PBE calculations in VASP 6.6.1 gave the volumes per atom listed here for 9 crystals that contain thulium. Unlike the other columns, the mean atomic mass is fixed by the formula.

```
crystal	structure	volume per atom (Å³)	mean atomic mass (u)
TmCr2Rh2	Fddd	17.83	95.75
SmTmFe4Co13	R3m	12.86	68.88
TmCr4C	P6/mmm	12.92	64.82
TmFe2Ge2	I4/mmm	16.24	85.18
TmMn6Ge2Sn4	P6/mmm	16.48	86.05
Tm2Co3Sn	P6_3/mmc	16.92	105.56
LiTmNi	P-62m	17.63	78.19
Tm3Mn3B	I4_1/amd	19.29	97.49
Tm2MnB4	Ibam	14.77	62.29
```

The volume per atom ranges from 12.86 Å³ for SmTmFe4Co13 to 19.29 Å³ for Tm3Mn3B. In most pairs of crystals, the one with the larger volume per atom also has the higher mean atomic mass. The trend fails for TmCr2Rh2 against Tm2Co3Sn. With the larger volume per atom (17.83 Å³ against 16.92 Å³), TmCr2Rh2 has the lower mean atomic mass (95.75 u against 105.56 u).